Maximum zone-centre phonon frequency without LO shift, refractive index and minimum optical phonon frequency for crystals of space group I-42m

For 16 crystals of space group I-42m we calculated the maximum zone-centre phonon frequency without LO shift, refractive index and minimum optical phonon frequency with PBEsol in VASP 6.6.1. The values are set out in the following table.

```json
[
  {"crystal": "K3NbO8", "max. phonon at Γ, no LO shift (cm⁻¹)": 912.93, "long-wavelength refractive index": 1.68, "min. optical phonon at Γ (cm⁻¹)": 29.05},
  {"crystal": "Na3NbO8", "max. phonon at Γ, no LO shift (cm⁻¹)": 905.51, "long-wavelength refractive index": 1.71, "min. optical phonon at Γ (cm⁻¹)": -58.48},
  {"crystal": "Rb3VO8", "max. phonon at Γ, no LO shift (cm⁻¹)": 958.32, "long-wavelength refractive index": 1.73, "min. optical phonon at Γ (cm⁻¹)": 37.94},
  {"crystal": "Cs3NbO8", "max. phonon at Γ, no LO shift (cm⁻¹)": 910.32, "long-wavelength refractive index": 1.74, "min. optical phonon at Γ (cm⁻¹)": 35.25},
  {"crystal": "Li3NbO4", "max. phonon at Γ, no LO shift (cm⁻¹)": 807.31, "long-wavelength refractive index": 1.80, "min. optical phonon at Γ (cm⁻¹)": 245.25},
  {"crystal": "LaLuAl2O6", "max. phonon at Γ, no LO shift (cm⁻¹)": 764.62, "long-wavelength refractive index": 2.11, "min. optical phonon at Γ (cm⁻¹)": -154.10},
  {"crystal": "SrZrAl2O6", "max. phonon at Γ, no LO shift (cm⁻¹)": 753.19, "long-wavelength refractive index": 2.16, "min. optical phonon at Γ (cm⁻¹)": -232.63},
  {"crystal": "Hf3SnO8", "max. phonon at Γ, no LO shift (cm⁻¹)": 705.12, "long-wavelength refractive index": 2.26, "min. optical phonon at Γ (cm⁻¹)": 52.06},
  {"crystal": "BaNa2SiSe4", "max. phonon at Γ, no LO shift (cm⁻¹)": 401.88, "long-wavelength refractive index": 2.26, "min. optical phonon at Γ (cm⁻¹)": 54.26},
  {"crystal": "Al2GaBN4", "max. phonon at Γ, no LO shift (cm⁻¹)": 809.26, "long-wavelength refractive index": 2.29, "min. optical phonon at Γ (cm⁻¹)": 263.70},
  {"crystal": "TiSn3O8", "max. phonon at Γ, no LO shift (cm⁻¹)": 706.79, "long-wavelength refractive index": 2.39, "min. optical phonon at Γ (cm⁻¹)": -104.90},
  {"crystal": "MgAl2Se4", "max. phonon at Γ, no LO shift (cm⁻¹)": 411.48, "long-wavelength refractive index": 2.40, "min. optical phonon at Γ (cm⁻¹)": 85.44},
  {"crystal": "Be2AlCuS4", "max. phonon at Γ, no LO shift (cm⁻¹)": 568.26, "long-wavelength refractive index": 2.47, "min. optical phonon at Γ (cm⁻¹)": 124.99},
  {"crystal": "Mg2AlCuSe4", "max. phonon at Γ, no LO shift (cm⁻¹)": 343.47, "long-wavelength refractive index": 2.50, "min. optical phonon at Γ (cm⁻¹)": 60.35},
  {"crystal": "SrTi2PbO6", "max. phonon at Γ, no LO shift (cm⁻¹)": 803.57, "long-wavelength refractive index": 2.74, "min. optical phonon at Γ (cm⁻¹)": -112.24},
  {"crystal": "Al4AsP3", "max. phonon at Γ, no LO shift (cm⁻¹)": 428.37, "long-wavelength refractive index": 2.94, "min. optical phonon at Γ (cm⁻¹)": 119.62}
]
```

The highest refractive index belongs to Al4AsP3 (2.94) and the lowest to K3NbO8 (1.68). Broadly, refractive index and maximum zone-centre phonon frequency without LO shift move in opposite directions: where the refractive index is higher, the maximum zone-centre phonon frequency without LO shift is usually lower. This does not hold for every pair. SrTi2PbO6 has the higher refractive index (2.74 against 2.26 for BaNa2SiSe4), yet its maximum zone-centre phonon frequency without LO shift is higher: 803.57 cm⁻¹ against 401.88 cm⁻¹. For the 4 entries that contain niobium, the mean refractive index is 1.73. The remaining entries have a mean of 2.35. TiSn3O8 and MgAl2Se4 are almost level on refractive index, at 2.39 and 2.40, yet the maximum zone-centre phonon frequency without LO shift is 706.79 cm⁻¹ for the one and 411.48 cm⁻¹ for the other. The phonon table reports imaginary frequencies as negative numbers. A structure showing such a value is not stable in the form considered.